**Calculated density of states near the Fermi level and Fermi velocity for crystals of two elements**

Using ABINIT with PW91, I calculated the density of states near the Fermi level and Fermi velocity of 8 crystals of two elements, as listed below. The structures were not relaxed in these runs, as that had already been done with PBE.

```
crystal,DOS within 0.2 eV of the Fermi level (states/eV per atom),mean Fermi velocity (×10⁵ m/s)
TiS (zinc blende),1.34,2.543
AlCo (CsCl type),0.43,2.848
ScTa (P4/mmm),1.27,3.299
TiTa (P4/mmm),1.56,3.557
HfTa (P4/mmm),1.39,4.359
FeNi (P4/mmm),0.62,4.586
TcN (NiAs type),0.66,5.384
NbMo2 (Fmmm),0.55,7.599
```

In this table the Fermi velocity and the density of states near the Fermi level showed no clear relation. For the 3 crystals that contain tantalum, the density of states near the Fermi level averaged 1.41 states/eV per atom, compared with 0.72 states/eV per atom for the remaining ones.